The table below lists the density of states near the Fermi level, work function and maximum atomic spin moment of 8 films with (110) faces, all calculated with PBE in Quantum ESPRESSO.

```json
[
  {"crystal": "ZrTi3VN5(110)", "crystal structure": "I4mm", "film": "4.3 Å", "DOS within 0.2 eV of the Fermi level (states/eV per atom)": 0.619, "work function (eV)": 2.719, "max. spin moment of an atom (μB)": 0.4},
  {"crystal": "ZrMnInAu(110)", "crystal structure": "P4mm", "film": "4.9 Å", "DOS within 0.2 eV of the Fermi level (states/eV per atom)": 0.792, "work function (eV)": 4.173, "max. spin moment of an atom (μB)": 3.4},
  {"crystal": "MnGa(110)", "crystal structure": "P4/mmm", "film": "3.8 Å", "DOS within 0.2 eV of the Fermi level (states/eV per atom)": 0.953, "work function (eV)": 4.327, "max. spin moment of an atom (μB)": 3.5},
  {"crystal": "TiTaCoRu(110)", "crystal structure": "P4mm", "film": "8.7 Å", "DOS within 0.2 eV of the Fermi level (states/eV per atom)": 0.846, "work function (eV)": 4.445, "max. spin moment of an atom (μB)": 1.2},
  {"crystal": "FeRu2Si(110)", "crystal structure": "Heusler", "film": "6.3 Å", "DOS within 0.2 eV of the Fermi level (states/eV per atom)": 0.960, "work function (eV)": 4.739, "max. spin moment of an atom (μB)": 3.0},
  {"crystal": "Fe2CoAu(110)", "crystal structure": "Pmmm", "film": "4.3 Å", "DOS within 0.2 eV of the Fermi level (states/eV per atom)": 1.087, "work function (eV)": 4.753, "max. spin moment of an atom (μB)": 2.8},
  {"crystal": "Co2Pd(110)", "crystal structure": "I4/mmm", "film": "9.4 Å", "DOS within 0.2 eV of the Fermi level (states/eV per atom)": 1.039, "work function (eV)": 4.787, "max. spin moment of an atom (μB)": 2.0},
  {"crystal": "Ni3Pd2(110)", "crystal structure": "I4/mmm", "film": "7.6 Å", "DOS within 0.2 eV of the Fermi level (states/eV per atom)": 1.732, "work function (eV)": 4.952, "max. spin moment of an atom (μB)": 0.9}
]
```

As for the work function, the two ends of the range are marked by Ni3Pd2(110) with 4.952 eV and by ZrTi3VN5(110) with 2.719 eV. On the whole, the work function rises along with the density of states near the Fermi level: where the density of states near the Fermi level is higher, the work function is usually larger too. Contrary to this tendency, MnGa(110) has a higher density of states near the Fermi level than TiTaCoRu(110) (0.953 states/eV per atom against 0.846 states/eV per atom), while its work function is smaller (4.327 eV against 4.445 eV).